**Computed density of states near the Fermi level, distance to the site's neighbours and change in volume per atom for a set of point defects in crystals that contain germanium**

For 7 point defects in crystals that contain germanium, the density of states near the Fermi level, distance to the site's neighbours and change in volume per atom were calculated with r2SCAN. The program used was GPAW 26.7.0. The table below shows the results.

```
crystal	crystal structure	defect	DOS within 0.4 eV of the Fermi level (states/eV per atom)	mean distance to neighbours (Å)	change in volume (%)
Hf3Ge2	P4/mbm	8.33% Zr	0.58	2.804	0.31
Ni4Pt3SiGe3	P3m1	16.7% Sb	0.42	2.632	3.06
YAl2Ge2	P-3m1	Bi-doped, cell of 30 atoms	0.31	2.789	2.97
ZrHfGe2S2	P4mm	Br-doped, cell of 24 atoms	0.22	2.839	1.80
Si2GeSn	P3m1	25% Mg	0.16	2.589	-0.85
Ge3Sn	R3m	8.33% P	0.16	2.501	0.14
Ge	diamond	Zn-doped, cell of 54 atoms	0.10	2.396	-0.08
```

In general, the density of states near the Fermi level is higher where the distance to the site's neighbours is larger, although there are exceptions. Br-doped ZrHfGe2S2 and Ni4Pt3SiGe3 with 16.7% Sb do not follow this tendency. Br-doped ZrHfGe2S2 has the larger distance to the site's neighbours (2.839 Å against 2.632 Å), but its density of states near the Fermi level is lower (0.22 states/eV per atom against 0.42 states/eV per atom). Hf3Ge2 with 8.33% Zr and Bi-doped YAl2Ge2 have nearly the same distance to the site's neighbours (2.804 Å and 2.789 Å), but clearly different densities of states near the Fermi level (0.58 states/eV per atom and 0.31 states/eV per atom).